Here you'll find 8 crystals of three elements. For each, the density, band gap, density of states near the Fermi level and volume per atom were calculated with N12 in VASP 6.6.1.

| crystal | structure | density (g/cm³) | band gap (eV) | DOS within 0.2 eV of the Fermi level (states/eV per atom) | volume per atom (Å³) |
|---|---|---|---|---|---|
| Si4GeSn3 | P3m1 | 4.48 | 0.0 | 0.022 | 25.06 |
| BaCu3O4 | Cmmm | 5.49 | 0.0 | 0.323 | 14.82 |
| BeCu3O4 | P-43m | 5.57 | 0.0 | 0.692 | 9.83 |
| Li2GaRh | F-43m | 5.99 | 0.0 | 0.335 | 12.93 |
| BeCu3Te4 | P-43m | 6.18 | 0.0 | 0.587 | 23.84 |
| Ni3Sn2Sb | P6/mmm | 8.88 | 0.0 | 0.620 | 16.68 |
| Ni3AuSn2 | P6/mmm | 10.32 | 0.0 | 0.549 | 16.37 |
| NiPtGe2 | Pmc2_1 | 11.48 | 0.0 | 0.295 | 14.43 |

At 11.48 g/cm³, the density of NiPtGe2 is the highest density here. The lowest density is that of Si4GeSn3, at 4.48 g/cm³. Sorting by density doesn't bring the density of states near the Fermi level into any clear order here. The density hardly tells BaCu3O4 and BeCu3O4 apart (5.49 g/cm³ against 5.57 g/cm³). The density of states near the Fermi level does, with 0.323 states/eV per atom against 0.692 states/eV per atom. The mean density is 10.23 g/cm³ across the 3 crystals that contain nickel, compared with 5.54 g/cm³ across the others.